Computed volume per atom and lattice parameter c in crystals with the hcp structure

This table holds 8 crystals with the hcp structure. The volume per atom and lattice parameter c shown for each were calculated with optB86b-vdW in VASP 6.6.1.

| crystal | volume per atom (Å³) | c (Å) |
|---|---|---|
| Zr | 22.8 | 5.14 |
| Hf | 21.9 | 5.02 |
| Ag | 17.2 | 4.74 |
| Pt | 15.5 | 4.74 |
| Pd | 15.0 | 4.60 |
| Os | 14.2 | 4.34 |
| Ru | 13.5 | 4.26 |
| Be | 8.0 | 3.57 |

As a rule, where the lattice parameter c is larger, the volume per atom is larger too. The largest volume per atom in the table belongs to Zr (22.8 Å³), the smallest to Be (8.0 Å³).